Table of volume per atom, density and formation energy for crystals of space group I4mm

The following table summarises the volume per atom, density and formation energy of 7 crystals of space group I4mm, each calculated with PET-OMat-S as implemented in UPET.

| crystal | volume per atom (Å³) | density (g/cm³) | formation energy (eV/atom) |
|---|---|---|---|
| Cu2AuPdSn2 | 17.96 | 10.29 | -0.183 |
| EuPtGe3 | 20.55 | 9.13 | -0.662 |
| ZrHfIn6 | 22.93 | 8.68 | -0.151 |
| ZrHfGa6 | 17.44 | 8.19 | -0.418 |
| Ni6SiSe2 | 13.05 | 7.61 | -0.319 |
| ZrHfAl6 | 17.30 | 5.18 | -0.428 |
| Y2Sc2AlN5 | 12.51 | 4.84 | -1.590 |

In most cases, a higher density goes together with a larger volume per atom. The trend does not hold for Cu2AuPdSn2 and ZrHfIn6. Although Cu2AuPdSn2 has the higher density of the two (10.29 g/cm³ against 8.68 g/cm³), its volume per atom is smaller than that of ZrHfIn6 (17.96 Å³ against 22.93 Å³). The density is set by the mean atomic mass and the volume per atom: their ratio, in u per Å³, multiplied by 1.6605 gives g/cm³. Averaged over the 3 crystals that contain zirconium, the volume per atom is 19.22 Å³. For the others, the mean is 16.02 Å³.